Calculations with SevenNet-l3i5 in SevenNet 0.13.0 give the defect formation energy, maximum shift of a host atom and outward shift of the neighbours for the 18 antimony vacancies in the table below.

```
crystal       crystal structure                                                      defect  defect formation energy (eV)  max. shift of a host atom (Å)  mean outward shift of neighbours (Å)
BaSb2O6                   P-31m                                Sb vacancy, cell of 26 atoms                         12.76                            0.2                                 0.177
AlB5Sb6                    P3m1                  Sb vacancy (site 3 of 6), cell of 47 atoms                          1.94                            1.3                                 1.001
Na2SrCdSb2               Pmc2_1  Sb vacancy (next to 2 Cd, 6 Na and 1 Sr), cell of 23 atoms                          1.30                            0.5                                 0.101
InAlSb2                     R3m        Sb vacancy (next to 3 Al and 1 In), cell of 27 atoms                          1.85                            2.8                                −0.627
In4Sb3As                  P-43m                                Sb vacancy, cell of 31 atoms                          1.69                            0.3                                −0.228
CrSb2                    I4/mcm                                Sb vacancy, cell of 23 atoms                          0.38                            0.2                                −0.021
Ga2In3Sb2As3                R3m                 Sb vacancy (next to 4 In), cell of 29 atoms                          1.14                            0.7                                −0.496
Sb2TeSe2                      –                         Sb vacancy, sheet, cell of 34 atoms                          0.80                            0.2                                 0.065
SrCuSb                 P6_3/mmc                                Sb vacancy, cell of 23 atoms                          2.57                            0.1                                 0.066
TiGeSb                   P4/nmm                                Sb vacancy, cell of 23 atoms                          1.93                            0.1                                 0.021
Al2SbAs                   P-4m2                                Sb vacancy, cell of 31 atoms                          2.54                            0.7                                −0.552
GeSb2Te4                   R-3m                                Sb vacancy, cell of 27 atoms                          0.38                            0.1                                −0.054
Ga4In2Sb3P3                Pmm2                  Sb vacancy (site 2 of 2), cell of 23 atoms                          1.27                            0.6                                −0.269
Sb2Te2S                       –           Sb vacancy (3-fold site), sheet, cell of 34 atoms                          0.38                            0.7                                 0.677
LaPd2Sb2                 P4/nmm                  Sb vacancy (4-fold site), cell of 29 atoms                          1.15                            0.2                                 0.057
TaRuSb             half-Heusler                                Sb vacancy, cell of 23 atoms                          2.48                            0.1                                 0.046
AlGa4InSb6                   R3                 Sb vacancy (next to 4 Ga), cell of 23 atoms                          2.15                            1.0                                −0.249
K2ZrSb2S6                   P-3                                Sb vacancy, cell of 32 atoms                          2.19                            0.7                                 0.278
```

Of all the crystals in the table, the Sb vacancy in AlB5Sb6 has the largest outward shift of the neighbours, 1.001 Å, and the Sb vacancy in InAlSb2 the smallest, −0.627 Å. For these crystals, the outward shift of the neighbours does not rise or fall in any regular way with the maximum shift of a host atom. The mean outward shift of the neighbours is −0.374 Å for the 5 crystals that contain indium and 0.143 Å for all the others.